### Crystals of space group Fm-3m that contain vanadium: lattice parameter a and density from calculations

For 9 crystals of space group Fm-3m that contain vanadium we calculated the lattice parameter a and density with MACE-MPA-0 in MACE, and the table collects the results. Unlike the other columns, the mean atomic mass is fixed by the formula alone.

```
crystal,a (Å),density (g/cm³),mean atomic mass (u)
Mg7V,8.85,2.12,28
K2NbVO6,7.91,4.27,32
K2VTlF6,9.21,3.81,45
TiVCo6N2,7.45,7.71,48
V3Cr,5.90,6.63,51
VCr3,5.78,7.10,52
ZrV3,6.29,6.50,61
Zr3V,6.93,6.49,81
VW3,6.28,16.16,151
```

If you scan the lattice parameter a column, the top value belongs to K2VTlF6 with 9.21 Å and the bottom value to VCr3 with 5.78 Å. Roughly speaking, the crystals with the larger lattice parameter a are the ones with the lower density, though there are exceptions.

One pair that breaks the pattern is TiVCo6N2 and V3Cr. The lattice parameter a of TiVCo6N2 is 7.45 Å and that of V3Cr is 5.90 Å, yet the density of TiVCo6N2, 7.71 g/cm³, is higher than the 6.63 g/cm³ of V3Cr. ZrV3 (6.29 Å) and VW3 (6.28 Å) are close in lattice parameter a. In density they are clearly apart, at 6.50 g/cm³ and 16.16 g/cm³.